The following table collects calculated values of the density of states near the Fermi level and substitution energy for 19 phosphorus-doped crystals that contain carbon. Each value was obtained with r2SCAN, as implemented in VASP 6.6.1.

| crystal | crystal structure | defect | DOS within 0.4 eV of the Fermi level (states/eV per atom) | substitution energy (eV) |
|---|---|---|---|---|
| Si2Ge2SnC | Cm | P-doped, cell of 36 atoms | 0.127 | -2.45 |
| Zr2TaSiC4 | P3m1 | P-doped, cell of 32 atoms | 0.339 | 1.51 |
| Nb2C | Pnma | P-doped, cell of 24 atoms | 0.379 | 1.00 |
| Ti3AlC | Pm-3m | P-doped, cell of 35 atoms | 0.696 | 1.72 |
| Ti2C | R-3m | P-doped, cell of 36 atoms | 0.648 | 0.73 |
| Si3GeC2 | I-4m2 | P-doped, cell of 30 atoms | 0.101 | -1.04 |
| TaSi4C5 | P3m1 | P-doped, cell of 40 atoms | 0.155 | 0.07 |
| GeSn6C5 | P3m1 | P-doped, cell of 36 atoms | 0.136 | -1.10 |
| Nb4WCN4 | P3m1 | P-doped, cell of 40 atoms | 0.185 | 0.86 |
| Si3Ge2Sn2C3 | P3m1 | P-doped, cell of 30 atoms | 0.152 | 1.17 |
| Hf2TiCN2 | P3m1 | P-doped, cell of 24 atoms | 0.285 | 1.50 |
| VC | rock salt | P-doped, cell of 32 atoms | 0.499 | 1.49 |
| ZrHf2C3 | P-3m1 | P-doped, cell of 24 atoms | 0.145 | 0.45 |
| MoSi5C6 | Cm | P-doped, cell of 36 atoms | 0.133 | -0.31 |
| YC2 | I4/mmm | P-doped, cell of 24 atoms | 0.244 | 0.69 |
| Si3Ge3SnC | Pmm2 | P-doped, cell of 32 atoms | 0.119 | -1.87 |
| Si4GeC | P3m1 | P-doped, cell of 24 atoms | 0.136 | 1.16 |
| ThB2C | R-3m | P-doped, cell of 24 atoms | 0.307 | 0.93 |
| Si9GeC4 | Cm | P-doped, cell of 28 atoms | 0.131 | 0.04 |

- The density of states near the Fermi level ranges from 0.101 states/eV per atom for P-doped Si3GeC2 to 0.696 states/eV per atom for P-doped Ti3AlC.
- A higher density of states near the Fermi level usually goes together with a higher substitution energy in this table.
- The tendency does not hold for P-doped Ti2C and P-doped Si3Ge2Sn2C3. Of the two, P-doped Ti2C has the higher density of states near the Fermi level, at 0.648 states/eV per atom compared with 0.152 states/eV per atom. Its substitution energy, however, is lower: 0.73 eV compared with 1.17 eV.
- P-doped YC2 and P-doped Si4GeC likewise do not follow the tendency. With 0.244 states/eV per atom, P-doped YC2 has a higher density of states near the Fermi level than P-doped Si4GeC, which reaches 0.136 states/eV per atom. The substitution energy of P-doped YC2 is nonetheless lower, at 0.69 eV against 1.16 eV.

Only neutral defects are considered. The energies assume that atoms are exchanged with the pure elements.